The table below lists the density and lattice parameter a of 18 crystals of space group P3m1 that contain tin, all calculated with rev-vdW-DF2 in VASP.

| crystal | density (g/cm³) | a (Å) |
|---|---|---|
| NbMoSnSe6 | 6.378 | 3.5748 |
| Sn5Te4Se6 | 6.170 | 3.9555 |
| Ca3SnBr8 | 3.718 | 4.2464 |
| MoSnSeS3 | 5.104 | 3.5177 |
| Mo2Sn2SeS7 | 4.936 | 3.4973 |
| Lu2Au2GeSn | 12.110 | 4.5385 |
| Sn2TeSe3 | 6.073 | 3.9137 |
| ZrWSnSe6 | 6.726 | 3.6721 |
| ZrMoSn2Se4S4 | 5.164 | 3.6617 |
| Zr2WSnSe8 | 6.408 | 3.6954 |
| Sn4Te3Se5 | 6.295 | 3.9833 |
| Sn2SbAsTe5 | 6.359 | 4.3320 |
| ReSnTe2S2 | 7.440 | 3.2396 |
| Zr2MoSnS8 | 4.264 | 3.5666 |
| Ge2Sn3Se5S5 | 5.049 | 3.6901 |
| W2Sn2Te7Se | 8.123 | 3.5157 |
| WSn3Se5S3 | 6.034 | 3.6873 |
| Ge2SnPbTe5 | 6.760 | 4.2745 |

The density does not follow the lattice parameter a in any recognisable way across this set. The lattice parameter a is largest for Lu2Au2GeSn (4.5385 Å) and smallest for ReSnTe2S2 (3.2396 Å). Averaged over the 3 crystals that contain germanium, the lattice parameter a is 4.1677 Å, compared with 3.7373 Å for the remaining ones.

Calculations of this kind do not tell us whether all of these crystals can be made, and some of them exist only on paper.